For 8 films that contain arsenic, we calculated band gap, ionisation energy, surface energy and electron affinity with PBEsol in Quantum ESPRESSO. The results are in the table.

| crystal | crystal structure | film | band gap (eV) | ionisation energy (eV) | surface energy (J/m²) | electron affinity (eV) |
|---|---|---|---|---|---|---|
| In2BAs3(100) | Imm2 | 3.9 Å | 1.2 | 5.004 | 0.413 | 3.85 |
| GaIn2AsN2(11-20) | P3m1 | 7.2 Å | 0.3 | 4.745 | 0.391 | 4.48 |
| GaInAsN(11-20) | P3m1 | 5.4 Å | 0.2 | 4.785 | 0.193 | 4.58 |
| Al3Ga2As3P2(100) | Imm2 | 7.9 Å | 1.0 | 5.294 | 0.816 | 4.30 |
| AlGaAsN(11-20) | R3m | 7.0 Å | 0.8 | 4.877 | 0.227 | 4.07 |
| Al2B2SbAs3(010) | Cm | 7.4 Å | 0.4 | 4.875 | 0.682 | 4.48 |
| BaZnAsF(100) | P4/nmm | 4.2 Å | 1.1 | 3.933 | 0.638 | 2.88 |
| Ga4InAs2P3(010) | Cm | 7.9 Å | 1.1 | 5.142 | 0.712 | 4.09 |

- In most cases, the crystal with the larger electron affinity has the smaller band gap.
- Not all crystals follow this. In2BAs3(100) has a larger electron affinity than BaZnAsF(100), 3.85 eV against 2.88 eV. Its band gap, 1.2 eV, is still larger than the 1.1 eV of BaZnAsF(100).
- For the 3 crystals that contain nitrogen, the band gap averages 0.4 eV. The remaining crystals average 1.0 eV.